# Computed values: density, volume per atom and band gap of crystals of three elements

In this example, the unnamed code and r2SCAN+rVV10 were used to calculate the density, volume per atom and band gap for 8 crystals of three elements, and the results are collected in the table below.

```
crystal,structure,density (g/cm³),volume per atom (Å³),band gap (eV)
AgInTe2,I-42d,5.932,33.443,0.6
Sn2TeSe,R-3m,6.323,29.148,0.0
Au2Ge2Te5,P-3m1,8.614,25.213,0.0
MgGeAs2,I-42d,4.195,24.423,1.3
WPI,P6_3mc,9.056,20.885,0.0
PdPtSi2,Pmc2_1,10.033,14.800,0.0
CrWSi4,C2/m,7.694,12.524,0.0
MgBe3C8,Immm,1.974,10.333,2.1
```

The largest volume per atom belongs to AgInTe2, at 33.443 Å³. At the other end sits MgBe3C8, whose volume per atom of 10.333 Å³ is the smallest in the table. Next, look at band gap against volume per atom. Here the values do not follow any clear pattern.